### Point defects in crystals that contain sulfur: calculated gap between filled and empty levels, outward shift of the neighbours and defect formation energy

The values below are gap between filled and empty levels, outward shift of the neighbours and defect formation energy of 11 point defects in crystals that contain sulfur, computed with PBE as implemented in VASP.

```
crystal    crystal structure                                                      defect  gap between filled and empty levels (eV)  mean outward shift of neighbours (Å)  defect formation energy (eV)
La2SO2                 P-3m1                                 S vacancy, cell of 29 atoms                                      0.32                                  0.00                          4.74
Sr4Se3S                Pm-3m                                 S vacancy, cell of 31 atoms                                      0.09                                  0.05                          4.64
Al5AgS8                F-43m  Ag-on-S antisite (next to 1 Ag and 3 Al), cell of 28 atoms                                      0.00                                  0.22                          3.93
Zn6SeS5                 P3m1                   S vacancy (site 3 of 5), cell of 35 atoms                                      1.72                                 -0.08                          3.46
Cd5Se2S3                 R3m           Cd-on-Se antisite (site 1 of 2), cell of 30 atoms                                      0.00                                  0.18                          3.35
Zn4TeSeS2                R3m                                Se vacancy, cell of 31 atoms                                      0.52                                 -0.09                          3.31
WSeS                       –                          S vacancy, sheet, cell of 35 atoms                                      1.23                                 -0.03                          3.04
SnPb2SeS2               P3m1         Pb vacancy (next to 3 S and 3 Se), cell of 23 atoms                                      0.39                                  0.21                          1.21
KS                     P-62m                   S vacancy (site 2 of 2), cell of 35 atoms                                      1.65                                 -0.18                          1.05
Cd3TeSeS                Imm2                          S-on-Se antisite, cell of 30 atoms                                      0.44                                 -0.09                          0.03
Hg2SeS                  P3m1                          Se-on-S antisite, cell of 36 atoms                                      0.00                                  0.09                         -0.17
```

The outward shift of the neighbours generally runs against the gap between filled and empty levels: a larger gap between filled and empty levels mostly comes with a smaller outward shift of the neighbours. Compare the S vacancy in WSeS and the S-on-Se antisite in Cd3TeSeS: the gap between filled and empty levels is 1.23 eV for the S vacancy in WSeS and 0.44 eV for the S-on-Se antisite in Cd3TeSeS, yet the outward shift of the neighbours of the S vacancy in WSeS, -0.03 Å, is larger than that of the S-on-Se antisite in Cd3TeSeS, -0.09 Å. The outward shift of the neighbours ranges from -0.18 Å for the S vacancy in KS to 0.22 Å for the Ag-on-S antisite in Al5AgS8. Each defect is neutral, and its energy is defined by exchange of atoms with the pure elements.